This covers 10 crystals of space group R-3. For each one the table gives lattice parameter c, Debye temperature and volume per atom, calculated with PBE in the unnamed code.

| crystal | c (Å) | elastic Debye temperature (K) | volume per atom (Å³) |
|---|---|---|---|
| NaSbO3 | 16.27 | 376 | 13.6 |
| LiNbO3 | 14.45 | 414 | 11.5 |
| MgSnO3 | 14.28 | 537 | 11.7 |
| Ga2O3 | 14.09 | 552 | 10.6 |
| Li2TaNbO6 | 13.85 | 608 | 10.9 |
| MnNiO3 | 13.59 | 654 | 9.4 |
| MgGeO3 | 13.92 | 674 | 10.1 |
| MgMnO3 | 13.84 | 707 | 9.9 |
| MgTiO3 | 14.03 | 712 | 10.5 |
| Li2NbVO6 | 13.24 | 744 | 10.1 |

Li2NbVO6 has the highest Debye temperature, at 744 K. NaSbO3 has the lowest, at 376 K. If you sort by lattice parameter c, the Debye temperature mostly drops as you go. A larger lattice parameter c tends to mean a lower Debye temperature. MnNiO3 and MgTiO3 are a counterexample. With 14.03 Å against 13.59 Å, MgTiO3 has the larger lattice parameter c. But its Debye temperature is higher: 712 K, against 654 K for MnNiO3.